Computed maximum gap near the Fermi level and outward shift of the neighbours of antimony vacancies

This table gives the maximum gap near the Fermi level and outward shift of the neighbours of 20 antimony vacancies. The values are results of calculations with PBE+D3(BJ) in VASP.

| crystal | crystal structure | defect | max. gap near the Fermi level (eV) | mean outward shift of neighbours (Å) |
|---|---|---|---|---|
| SbBrO | P4/nmm | Sb vacancy, cell of 23 atoms | 1.7 | 0.23 |
| Sb4Te5S | P1 | Sb vacancy (site 1 of 4), cell of 29 atoms | 0.4 | 0.16 |
| ScSb3Te4Se2 | Pm | Sb vacancy (site 2 of 3), cell of 29 atoms | 0.3 | 0.08 |
| Sb2TeSe | P3m1 | Sb vacancy (site 1 of 6), cell of 35 atoms | 0.2 | 0.07 |
| Bi2Sb2Te5Se | R3m | Sb vacancy (next to 3 Se and 3 Te), cell of 29 atoms | 0.5 | 0.06 |
| Sb2Te2Se | R-3m | Sb vacancy, +2% biaxial strain in the (0001) plane, cell of 34 atoms | 0.2 | 0.03 |
| Sb4SeS5 | Cm | Sb vacancy (site 4 of 4), cell of 29 atoms | 0.3 | 0.02 |
| Sb6Te8S | C2/m | Sb vacancy (next to 2 S and 4 Te), cell of 29 atoms | 0.3 | 0.02 |
| Bi2Sb2Te3S3 | R3m | Sb vacancy (site 2 of 2), cell of 29 atoms | 0.3 | -0.01 |
| Sb4Te5Se | R-3m | Sb vacancy (next to 3 Se and 3 Te), cell of 29 atoms | 0.3 | -0.02 |
| BiSb3Te5Se | R3m | Sb vacancy (site 2 of 3), cell of 29 atoms | 0.3 | -0.02 |
| BiSb3Te4Se2 | R3m | Sb vacancy (site 3 of 3), cell of 29 atoms | 0.4 | -0.03 |
| Bi2Sb2Te3Se3 | R3m | Sb vacancy (site 2 of 2), cell of 29 atoms | 0.3 | -0.03 |
| BiSb3Te6 | Cm | Sb vacancy (site 3 of 3), cell of 29 atoms | 0.3 | -0.04 |
| Sb6Te8Se | Cm | Sb vacancy (site 1 of 6), cell of 29 atoms | 0.2 | -0.06 |
| BiSb5Te5S4 | Cm | Sb vacancy (site 3 of 5), cell of 29 atoms | 0.2 | -0.06 |
| Sb2Te3 | R-3m | Sb vacancy, −1% biaxial strain in the (0001) plane, cell of 34 atoms | 0.2 | -0.10 |
| Sb2As2Te3Se3 | R3m | Sb vacancy (site 1 of 2), cell of 29 atoms | 0.3 | -0.15 |
| SbSeBr | Pnma | Sb vacancy, cell of 23 atoms | 0.4 | -0.32 |
| Sb2SeSI2 | Pmn2_1 | Sb vacancy (5-fold site), cell of 23 atoms | 0.7 | -0.56 |

No clear connection between the maximum gap near the Fermi level and the outward shift of the neighbours can be seen here. The 16 crystals that contain tellurium have a mean outward shift of the neighbours of -0.01 Å. For the others, the mean is -0.16 Å. At the top of the range lies the Sb vacancy in SbBrO, with an outward shift of the neighbours of 0.23 Å. At the bottom lies the Sb vacancy in Sb2SeSI2, with -0.56 Å.